For 8 crystals of space group C2, band gaps were calculated with evGW@r2SCAN in VASP and are tabulated below. Before these calculations, each structure was relaxed with HSE06. The mean atomic mass requires no calculation beyond the formula.

```
crystal     mean atomic mass (u)  band gap (eV)
MgBe3Ge4P8                 36.85          1.905
Mg3BeGe4P8                 38.76          2.034
Cd2Si2AsP3                 56.10          1.858
Hf3Si3N8                   52.27          3.217
Cd2Sn2AsP3                 78.76          0.848
Si3Sn3N8                   39.46          3.150
Si3Ge3N8                   29.59          5.420
Cd2Ge2AsP3                 67.24          1.425
```

Mean atomic mass and band gap tend to move in opposite directions across the table. One departure: Hf3Si3N8 exceeds MgBe3Ge4P8 in mean atomic mass (52.27 u against 36.85 u), while its band gap of 3.217 eV is larger than the 1.905 eV of MgBe3Ge4P8. The band gap is largest for Si3Ge3N8, at 5.420 eV, and smallest for Cd2Sn2AsP3, at 0.848 eV.